Calculated maximum shift of a host atom and defect formation energy for copper interstitials in crystals that contain sulfur

We calculated the maximum shift of a host atom and defect formation energy of 8 copper interstitials in crystals that contain sulfur with MACE-MPA-0+D3(BJ). The calculations were run in MACE, and the results are collected in the table below.

| crystal | crystal structure | defect | max. shift of a host atom (Å) | defect formation energy (eV) |
|---|---|---|---|---|
| Hf3Se2S4 | P-3m1 | Cu interstitial, cell of 37 atoms | 0.11 | -0.03 |
| HfSeS | P3m1 | Cu interstitial, cell of 37 atoms | 0.08 | 0.20 |
| W3MoSe3S5 | P3m1 | Cu interstitial, cell of 37 atoms | 0.24 | 0.59 |
| W2SeS3 | P3m1 | Cu interstitial, +1% biaxial strain in the (0001) plane, cell of 25 atoms | 0.16 | 0.65 |
| W2TeS3 | P3m1 | Cu interstitial, cell of 25 atoms | 0.21 | 0.84 |
| Ga4Se3S | P3m1 | Cu interstitial, cell of 33 atoms | 0.21 | 0.92 |
| Ga8Se5S3 | P3m1 | Cu interstitial, cell of 49 atoms | 0.21 | 0.96 |
| LiYS2 | R-3m | Cu interstitial, cell of 29 atoms | 0.29 | 1.20 |

As a rule, crystals with a higher defect formation energy also have a larger maximum shift of a host atom, though the tendency is not strict. The Cu interstitial in W2TeS3 and the Cu interstitial in W3MoSe3S5 show an exception. The defect formation energy is higher for the Cu interstitial in W2TeS3 (0.84 eV, against 0.59 eV for the Cu interstitial in W3MoSe3S5), yet the maximum shift of a host atom of the Cu interstitial in W2TeS3 is smaller: 0.21 Å against 0.24 Å. Of the crystals listed, the Cu interstitial in LiYS2 has the largest maximum shift of a host atom, at 0.29 Å, and the Cu interstitial in HfSeS has the smallest maximum shift of a host atom, at 0.08 Å.

The defects are neutral, and their energies are for atoms exchanged with the pure elements.